The values of formation energy, bulk modulus, band gap and Young's modulus in the table come from PBE+D3(BJ) calculations in the unnamed code on 15 crystals that contain oxygen. Such calculations cannot settle whether each crystal here can be made, and a few of them exist only on paper.

| crystal | formation energy (eV/atom) | bulk modulus (GPa) | band gap (eV) | Young's modulus (GPa) |
|---|---|---|---|---|
| TiBiO3 (R-3) | -2.10 | 31.57 | 0.780 | 60.42 |
| ZnSn3O4 (Pmm2) | -1.24 | 32.16 | 0.602 | 47.77 |
| La3YI4O4 (I4mm) | -2.97 | 32.93 | 3.245 | 56.25 |
| Cd2Bi2BrClO4 (Pm) | -1.24 | 44.64 | 2.787 | 46.89 |
| Nb2Mo2O11 (R-3m) | -2.27 | 47.56 | 2.227 | 68.87 |
| MgCdH4O4 (C2/m) | -1.41 | 51.30 | 2.473 | 77.19 |
| LiHO (R3m) | -1.56 | 52.03 | 4.952 | 70.01 |
| MgZnH4O4 (C2/m) | -1.47 | 56.58 | 3.044 | 92.06 |
| V2O5 (P-1) | -2.22 | 58.92 | 1.926 | 68.79 |
| V2O5 (Pmmn) | -2.25 | 62.77 | 1.848 | 82.53 |
| ZrHfSi2O8 (C2/m) | -2.91 | 66.26 | 2.667 | 102.65 |
| NiO2 (P-3m1) | -0.69 | 66.32 | 0.844 | 102.09 |
| NiO2 (Fd-3m) | -0.68 | 104.24 | 1.172 | 150.20 |
| WMoO4 (P-6m2) | -1.89 | 105.82 | 0.445 | 147.27 |
| WMoO4 (P-3m1) | -1.89 | 106.13 | 0.408 | 147.64 |

NiO2 (Fd-3m) shows the highest Young's modulus in the table (150.20 GPa), while Cd2Bi2BrClO4 shows the lowest (46.89 GPa). Where the Young's modulus is higher, the bulk modulus is usually higher too.

TiBiO3 and Cd2Bi2BrClO4 run against this tendency: TiBiO3 has the higher Young's modulus of the two (60.42 GPa against 46.89 GPa), yet its bulk modulus, 31.57 GPa, is lower than that of Cd2Bi2BrClO4, 44.64 GPa. The mean Young's modulus reaches 121.26 GPa among the 3 crystals that contain molybdenum and 79.74 GPa among the rest.